# Computed effective electron mass and density of crystals of space group I-4m2

Calculated values of the effective electron mass and density are reported for 10 crystals of space group I-4m2. All calculations were performed with VASP at the PBEsol level.

| crystal | electron mass (mₑ) | density (g/cm³) |
|---|---|---|
| Hf2GeSnO8 | 0.416 | 7.7 |
| HfGe2SnO8 | 0.295 | 6.8 |
| Lu2VAsO8 | 2.131 | 6.6 |
| TaInSi2O8 | 1.374 | 6.2 |
| CdPb4Se5 | 0.563 | 6.1 |
| YGa2N3 | 0.182 | 5.6 |
| Al2Ga3As5 | 0.062 | 4.6 |
| Al6GaSb7 | 0.143 | 4.4 |
| Mg2ZnTe3 | 0.145 | 4.4 |
| Al5Sb3As2 | 0.130 | 4.1 |

With 7.7 g/cm³, the density of Hf2GeSnO8 is the highest in the set. The lowest density, 4.1 g/cm³, is calculated for Al5Sb3As2. Crystals with a higher density tend to show a larger effective electron mass as well.

This tendency is not followed by Hf2GeSnO8 and Lu2VAsO8. Although the density of Hf2GeSnO8 is higher (7.7 g/cm³ against 6.6 g/cm³), its effective electron mass of 0.416 mₑ is smaller than the 2.131 mₑ of Lu2VAsO8. The trend is also broken by HfGe2SnO8 and TaInSi2O8, since the density of HfGe2SnO8 (6.8 g/cm³) is higher than that of TaInSi2O8 (6.2 g/cm³), while the effective electron mass of HfGe2SnO8 (0.295 mₑ) is smaller than that of TaInSi2O8 (1.374 mₑ). A mean density of 6.8 g/cm³ is found for the 4 crystals that contain oxygen, and of 4.9 g/cm³ for the others.